### Calculated electron affinity, ionisation energy and mean nearest-neighbour distance of films with (100) faces

The table lists the electron affinity, ionisation energy and mean nearest-neighbour distance of 11 films with (100) faces, calculated with PBE in VASP 6.6.1.

```
crystal          crystal structure    film  electron affinity (eV)  ionisation energy (eV)  mean nearest-neighbour distance (Å)
LiBeP(100)                  P4/nmm   9.0 Å                   3.114                    4.44                                 2.28
CsLiBr2(100)                P4/nmm  13.1 Å                   1.737                    5.94                                 2.82
Sr4Bi2O(100)                I4/mmm   5.1 Å                   2.464                    3.02                                 2.84
LaAlO3(100)                 I4/mcm   5.4 Å                   2.106                    5.66                                 1.96
Ga2In3As5(100)               I-4m2   4.3 Å                   3.971                    5.04                                 2.53
Al2GaSb2As(100)               Imm2   8.6 Å                   4.011                    4.93                                 2.55
HfO2(100)                 I4_1/amd   6.0 Å                   2.461                    6.45                                 1.99
SiO2(100)                 P4_2/mnm  10.6 Å                   4.031                    8.58                                 1.75
In5SbAs2P2(100)               Imm2   6.6 Å                   4.376                    4.97                                 2.63
LiC(100)                      Immm   9.1 Å                   2.724                    5.99                                 1.72
Cd3Br4F2(100)               I4/mmm  12.2 Å                   5.226                    6.99                                 2.44
```

Of all crystals listed, Cd3Br4F2(100) has the largest electron affinity (5.226 eV), while CsLiBr2(100) has the smallest electron affinity (1.737 eV). For these crystals, knowing the electron affinity says little about the ionisation energy. The mean electron affinity is 4.119 eV among the 3 crystals that contain arsenic and 2.983 eV among the others.